Consider the 14 films with (11-20) faces in the table below, whose minimum direct gap, electron affinity and ionisation energy have been obtained from PBEsol calculations run in SIESTA. We start from structures that had already been relaxed with r2SCAN.

| crystal | crystal structure | film | minimum direct gap (eV) | electron affinity (eV) | ionisation energy (eV) |
|---|---|---|---|---|---|
| Ga3AlAs4(11-20) | P3m1 | 8.0 Å | 1.75 | 3.744 | 5.26 |
| Al4Sb3As(11-20) | R3m | 10.7 Å | 0.94 | 4.253 | 4.82 |
| Sn3TeSeS(11-20) | P3m1 | 6.4 Å | 0.83 | 3.979 | 4.55 |
| NaBiO3(11-20) | R-3 | 8.4 Å | 0.86 | 5.773 | 6.62 |
| Al3GaBiAs3(11-20) | R3m | 10.3 Å | 0.80 | 4.191 | 4.58 |
| CsLuS2(11-20) | R-3m | 6.0 Å | 1.76 | 1.818 | 3.53 |
| NaS(11-20) | P6_3/mmc | 6.7 Å | 1.27 | 2.548 | 3.80 |
| Ga2In3Sb2As3(11-20) | R3m | 6.5 Å | 0.55 | 4.452 | 4.80 |
| CdHgTeS(11-20) | R3m | 6.7 Å | 1.41 | 3.939 | 5.35 |
| ScInO3(11-20) | P3m1 | 10.1 Å | 1.82 | 2.502 | 4.32 |
| In3AsP2(11-20) | P3m1 | 6.3 Å | 0.84 | 4.447 | 5.06 |
| MgZnO2(11-20) | R3m | 4.9 Å | 2.29 | 3.126 | 5.30 |
| LuZnCuAs2(11-20) | P3m1 | 8.1 Å | 0.81 | 3.386 | 4.00 |
| ScGaN2(11-20) | P3m1 | 10.1 Å | 1.98 | 2.192 | 4.16 |

The minimum direct gap ranges from 0.55 eV for Ga2In3Sb2As3(11-20) up to 2.29 eV for MgZnO2(11-20). As a rule, though not without exceptions, a larger minimum direct gap goes together with a smaller electron affinity in this table. Al4Sb3As(11-20) and LuZnCuAs2(11-20) go against this tendency. Al4Sb3As(11-20) has the larger minimum direct gap (0.94 eV against 0.81 eV), yet its electron affinity is larger: 4.253 eV against 3.386 eV. The same kind of reversal occurs for NaBiO3(11-20) relative to Al3GaBiAs3(11-20). Here NaBiO3(11-20) is the crystal with the larger minimum direct gap, 0.86 eV as opposed to 0.80 eV, while its electron affinity turns out to be larger than that of Al3GaBiAs3(11-20) (5.773 eV against 4.191 eV). For the 6 crystals that contain arsenic, the minimum direct gap averages 0.95 eV, whereas the remaining crystals have a mean of 1.53 eV. Although the minimum direct gap of Ga3AlAs4(11-20) (1.75 eV) is close to that of CsLuS2(11-20) (1.76 eV), the two crystals differ clearly in electron affinity, with 3.744 eV and 1.818 eV.